# Table of formation energy and lattice parameter c for crystals with the wurtzite structure

The table lists formation energy and lattice parameter c for 18 crystals with the wurtzite structure, calculated with r2SCAN in the unnamed code. Unlike the other quantities, the mean atomic mass requires no calculation of the crystal. It is fixed by the formula.

\begin{tabular}{lrrr}
\hline
crystal & formation energy (eV/atom) & c (Å) & mean atomic mass (u) \\
\hline
SiC & -0.35 & 5.0482 & 20 \\
CuO & -0.52 & 5.3430 & 40 \\
ZnO & -1.63 & 5.2111 & 41 \\
ZnS & -1.00 & 6.2452 & 49 \\
NbN & -0.90 & 6.0091 & 53 \\
SnC & 0.69 & 5.8361 & 65 \\
SiSn & 0.16 & 6.9943 & 73 \\
InS & -0.41 & 8.2177 & 73 \\
CdSe & -0.76 & 7.0781 & 96 \\
GaSb & -0.22 & 7.1255 & 96 \\
TaN & -0.90 & 6.0876 & 97 \\
WN & -0.13 & 6.4213 & 99 \\
WP & 0.15 & 8.0825 & 107 \\
HgS & -0.23 & 6.8419 & 116 \\
WAs & 0.50 & 8.6816 & 129 \\
HgSe & -0.25 & 7.1505 & 140 \\
GePb & 0.25 & 7.3560 & 140 \\
HgTe & -0.19 & 7.6239 & 164 \\
\hline
\end{tabular}

Lattice parameter c ranges from 5.0482 Å for SiC to 8.6816 Å for WAs. The data show a tendency for a higher mean atomic mass to go with a larger lattice parameter c. The tendency does not hold for HgS compared with InS. Although the mean atomic mass of HgS is higher (116 u against 73 u), its lattice parameter c, 6.8419 Å, is smaller than the 8.2177 Å of InS. TaN and SiSn also run counter to the tendency. Of the two, TaN has the higher mean atomic mass (97 u versus 73 u), while its lattice parameter c is smaller (6.0876 Å versus 6.9943 Å). In the series HgS 6.8419 Å, HgSe 7.1505 Å, HgTe 7.6239 Å, one element is replaced by the next one down its group at each step, and the lattice parameter c rises at every step. Splitting the table into the 3 crystals that contain tungsten and the remainder gives mean lattice parameters c of 7.7285 Å and 6.5445 Å, respectively.